Calculated band gaps for crystals of space group Pnma

The rows hold 6 crystals of space group Pnma. Their band gaps are calculated values, obtained with PBE0 in VASP 6.6.1. All crystal structures had been relaxed with HSE06+D3 before these calculations. The mean atomic mass was not computed. It is read off the chemical formula.

| crystal | mean atomic mass (u) | band gap (eV) |
|---|---|---|
| TeH4CN2 | 21.5 | 4.30 |
| CS2 | 25.4 | 4.89 |
| Se2C | 56.7 | 3.92 |
| Te2C | 89.1 | 2.20 |
| H4CN2O | 7.5 | 7.64 |
| CO2 | 14.7 | 9.13 |

Crystals with a higher mean atomic mass tend to have a smaller band gap. One exception is CS2. Its mean atomic mass is higher than that of TeH4CN2, 25.4 u against 21.5 u. Yet its band gap is larger, 4.89 eV against 4.30 eV.